Table of volume per atom and density for crystals that contain silver

The following 17 crystals that contain silver are shown with volume per atom and density. The calculations used PBEsol and were run in VASP 6.6.1. The mean atomic mass is fixed by the formula. It is not an output of the calculations.

| crystal | structure | mean atomic mass (u) | volume per atom (Å³) | density (g/cm³) |
|---|---|---|---|---|
| Ga3AgAs2Te2 | P-4m2 | 90.3 | 26.2 | 5.730 |
| InAg | Pmma | 111.3 | 19.7 | 9.370 |
| LaAg2PS4 | C2/m | 64.2 | 19.2 | 5.558 |
| LiAg3H4F8 | R-3m | 30.4 | 12.4 | 4.085 |
| In2AgSn2Sb | P-6m2 | 116.1 | 24.6 | 7.831 |
| Mg3Cu2Ag3 | C222 | 65.5 | 15.9 | 6.816 |
| HfAgSi2 | P4/nmm | 85.6 | 16.2 | 8.758 |
| CuAgHgGeS4 | I-4 | 71.6 | 20.9 | 5.690 |
| Cs2AlAgF6 | Fm-3m | 51.5 | 16.2 | 5.289 |
| CrAgS2 | R-3m | 56.0 | 18.5 | 5.016 |
| LuYAg6 | R-3m | 113.9 | 19.1 | 9.890 |
| NbAgP2 | R-3m | 65.7 | 16.4 | 6.643 |
| Rb2LaAgCl6 | Fm-3m | 63.0 | 31.2 | 3.354 |
| LiAg | P-3m1 | 57.4 | 17.0 | 5.616 |
| In5Ag2Au3 | Pm | 138.1 | 21.0 | 10.934 |
| RbAgF3 | I4/mcm | 50.1 | 16.3 | 5.104 |
| Co3Ag3Sn2 | Pmm2 | 92.2 | 15.4 | 9.965 |

At 10.934 g/cm³, the density of In5Ag2Au3 is the highest here. The density of Rb2LaAgCl6, 3.354 g/cm³, is the lowest. Most pairs of crystals follow one pattern. The one with the higher density also has the higher mean atomic mass.

Compare Cs2AlAgF6 and Rb2LaAgCl6. The density is higher for Cs2AlAgF6 (5.289 g/cm³) than for Rb2LaAgCl6 (3.354 g/cm³). The mean atomic mass is lower for Cs2AlAgF6 (51.5 u) than for Rb2LaAgCl6 (63.0 u). Although its atoms are heavier, Rb2LaAgCl6 is less dense than Cs2AlAgF6. The volume per atom decides this. It is 31.2 Å³ for Rb2LaAgCl6 and 16.2 Å³ for Cs2AlAgF6. Density equals mean atomic mass over volume per atom. Co3Ag3Sn2 and In2AgSn2Sb likewise do not follow the tendency. With 9.965 g/cm³, the density of Co3Ag3Sn2 is higher than the 7.831 g/cm³ of In2AgSn2Sb. Its mean atomic mass of 92.2 u is nonetheless lower than 116.1 u. In2AgSn2Sb is less dense than Co3Ag3Sn2, although its atoms are heavier. The reason is the room they take. The volume per atom is 24.6 Å³ for In2AgSn2Sb, against 15.4 Å³ for Co3Ag3Sn2. Density is mean atomic mass over volume per atom. Crystals that contain indium, 3 of them, have a mean density of 9.378 g/cm³. The remaining ones have a mean of 6.251 g/cm³.